Table of change in volume per atom, density of states near the Fermi level and distance to the site's neighbours for point defects in crystals that contain arsenic

This table contains calculated change in volume per atom, density of states near the Fermi level and distance to the site's neighbours for 19 point defects in crystals that contain arsenic. Method: LDA. Code: CP2K 2026.2.

| crystal | crystal structure | defect | change in volume (%) | DOS within 0.4 eV of the Fermi level (states/eV per atom) | mean distance to neighbours (Å) |
|---|---|---|---|---|---|
| LaSb2As3 | Amm2 | 8.33% Sn, +1.5% biaxial strain in the (10-10) plane | 0.718 | 0.450 | 3.014 |
| Ga2In3Sb4As | R3m | 16.7% Pb | 1.518 | 0.180 | 2.897 |
| CdSn2As2 | R-3m | 25% Mg | −0.243 | 0.270 | 2.832 |
| Sb2AsS2 | C2/m | Te-doped, cell of 30 atoms | 0.990 | 0.108 | 2.814 |
| GaAl3As4 | C2/m | 25% Se, −1.2% biaxial strain in the (11-20) plane | 0.593 | 0.185 | 2.731 |
| AlInSbAs | R3m | 14.3% Si | −0.392 | 0.429 | 2.663 |
| Al2GaAs3 | Immm | 10% Si | −0.308 | 0.422 | 2.557 |
| AlGaBiAs | R3m | Zn-doped, cell of 28 atoms | −0.685 | 0.111 | 2.554 |
| ZrAs | P6_3/mmc | 6.25% P | −0.557 | 0.313 | 2.540 |
| B2AsN | Pm | 16.7% Si | 28.615 | 0.166 | 2.513 |
| GaIn2SbAs2 | P3m1 | Ge-doped, cell of 24 atoms | −0.678 | 0.129 | 2.506 |
| Ga3Sb2As | P3m1 | Zn-doped, cell of 24 atoms | −0.755 | 0.135 | 2.506 |
| As4P | Cm | Ge-doped, cell of 30 atoms | −0.370 | 0.160 | 2.499 |
| Al3Ga4BAs4N4 | P3m1 | Sb-doped, cell of 32 atoms | 1.797 | 0.152 | 2.484 |
| Ga4As3N | Cm | 8.33% Ge | −0.124 | 0.128 | 2.421 |
| ScAlInAs3 | P3m1 | 16.7% C | −8.357 | 0.353 | 2.377 |
| B4AsN3 | Pmm2 | 12.5% Ge | 10.170 | 0.138 | 1.929 |
| AlGaAsN | P3m1 | 12.5% C | −0.703 | 0.102 | 1.923 |
| B4AsPN2 | P1 | 25% C | 1.157 | 0.070 | 1.525 |

No crystal in the table exceeds B2AsN with 16.7% Si in change in volume per atom (28.615 %), and none falls below ScAlInAs3 with 16.7% C (−8.357 %). Within this set, the distance to the site's neighbours gives no useful indication of the change in volume per atom. Although Al2GaAs3 with 10% Si and B2AsN with 16.7% Si nearly agree in distance to the site's neighbours, at 2.557 Å and 2.513 Å, their values of change in volume per atom are distinct: −0.308 % and 28.615 %. Crystals that contain boron (4 in the table) average 10.435 % in change in volume per atom, against −0.624 % for the others.